# Films with (100) faces: work function, surface energy and mean nearest-neighbour distance

All 18 films with (100) faces in the table were run with PBEsol in the unnamed plane-wave code, and the columns give work function, surface energy and mean nearest-neighbour distance.

```
crystal          crystal structure    film  work function (eV)  surface energy (J/m²)  mean nearest-neighbour distance (Å)
AuSnAs(100)                     C2  13.3 Å                4.84                   0.44                                 2.55
WGe2(100)                   I4/mmm  11.6 Å                4.83                   2.19                                 2.64
Ta2NbW5(100)                I4/mmm   9.0 Å                4.78                   3.24                                 2.70
AlCu(100)                     C2/m   7.6 Å                4.60                   1.45                                 2.54
Zn3Ru(100)                  I4/mmm   5.6 Å                4.59                   1.94                                 2.57
VNi2(100)                     Immm   6.2 Å                4.50                   2.99                                 2.39
WGeSn(100)                    C2/m   8.6 Å                4.47                   1.26                                 2.73
CuAuSn(100)                 I4/mmm   4.1 Å                4.33                   0.99                                 2.59
AuSn4(100)                    Ccce   6.6 Å                4.13                   0.55                                 2.68
ThCu2Si2(100)               P4/nmm   6.1 Å                4.10                   1.68                                 2.50
ThFe2SiC(100)                 Cmcm   3.9 Å                4.06                   2.34                                 2.01
Ta8Pt(100)                  I4/mmm   9.6 Å                4.05                   3.39                                 2.76
NbAl2Ni(100)                 I-4m2   3.8 Å                3.99                   1.90                                 2.51
CaMnBi2(100)                P4/nmm   9.0 Å                3.63                   0.60                                 2.84
Zr3Si(100)                  P4_2/n  10.9 Å                3.57                   2.06                                 2.72
Cs2NbCuSe4(100)               Fddd   4.3 Å                3.55                   0.87                                 2.65
Nb4CN2(100)                  I-4m2   6.6 Å                3.43                   1.91                                 2.11
Zr2N(100)                   rutile   8.1 Å                3.34                   2.58                                 2.21
```

There's no obvious connection between mean nearest-neighbour distance and surface energy in these numbers. WGe2(100) and Cs2NbCuSe4(100) have nearly the same mean nearest-neighbour distance (2.64 Å and 2.65 Å), yet their surface energy differs clearly, 2.19 J/m² against 0.87 J/m².